This entry gives the calculated static permittivity, c-axis thermal expansion coefficient at 300 K, basal-plane phonon-limited electron mobility at 300 K and c-axis phonon-limited hole mobility at 300 K for 6 crystals that contain gallium, obtained with PBEsol in Quantum ESPRESSO 7.5. The mobility also draws on other calculations: HSE06 bands from VASP, and GGA electron–phonon couplings from Quantum ESPRESSO.

| crystal | static relative permittivity | c-axis thermal expansion coefficient at 300 K (×10⁻⁶/K) | basal-plane phonon-limited electron mobility at 300 K (cm²/(V s)) | c-axis phonon-limited hole mobility at 300 K (cm²/(V s)) |
|---|---|---|---|---|
| YScGaN3 (P3m1) | 50.13 | 11.14 | 303 | 316.90 |
| ScAlGaN3 (P3m1) | 37.82 | 9.47 | 223 | 231.54 |
| GaAlP2 (P3m1) | 11.56 | 3.40 | 392 | 115.40 |
| GaAlN2 (R-3m) | 30.18 | 8.78 | 514 | 46.59 |
| GaAlN2 (R3m) | 9.31 | 3.55 | 1286 | 15.98 |
| Al2GaN3 (P3m1) | 9.06 | 3.32 | 475 | 2.39 |

Of all entries, YScGaN3 has the largest c-axis thermal expansion coefficient at 300 K (11.14 ×10⁻⁶/K) and Al2GaN3 the smallest c-axis thermal expansion coefficient at 300 K (3.32 ×10⁻⁶/K). As a rule, the c-axis thermal expansion coefficient at 300 K is larger where the static permittivity is higher, with some exceptions. One exception involves GaAlP2 and GaAlN2 (R3m). The static permittivity of GaAlP2 (11.56) exceeds that of GaAlN2 (R3m) (9.31), while its c-axis thermal expansion coefficient at 300 K (3.40 ×10⁻⁶/K) is smaller than that of GaAlN2 (R3m) (3.55 ×10⁻⁶/K).